Computed electron affinity, ionisation energy and band gap for films that contain selenium

Listed below are the electron affinity, ionisation energy and band gap of 7 films that contain selenium, as calculated in PySCF with WC. The calculations were performed on crystal structures that had first been relaxed with PBEsol.

| crystal | crystal structure | film | electron affinity (eV) | ionisation energy (eV) | band gap (eV) |
|---|---|---|---|---|---|
| CsKSe(110) | half-Heusler | 5.7 Å | 1.28 | 3.0 | 1.75 |
| GeSnTeSe(11-20) | R3m | 8.4 Å | 4.05 | 4.6 | 0.59 |
| InAgSe2(100) | P4/nmm | 7.9 Å | 4.47 | 4.6 | 0.15 |
| BaSe(001) | rock salt | 6.6 Å | 2.14 | 4.2 | 2.09 |
| Hg3SeS2(110) | – | 12 Å, Se at the surface | 4.91 | 5.3 | 0.35 |
| Pb5TeSe4(100) | C2/m | 12.6 Å | 3.98 | 4.6 | 0.58 |
| Ge5Te2Se2S(11-20) | R3m | 4.0 Å | 4.08 | 4.9 | 0.79 |

The band gap ranges from 0.15 eV for InAgSe2(100) to 2.09 eV for BaSe(001). A tendency can be observed for the electron affinity to be smaller in crystals whose band gap is larger, though not without exceptions. Compared with Pb5TeSe4(100), Ge5Te2Se2S(11-20) has the larger band gap (0.79 eV against 0.58 eV) and nevertheless the larger electron affinity (4.08 eV against 3.98 eV), contrary to the tendency.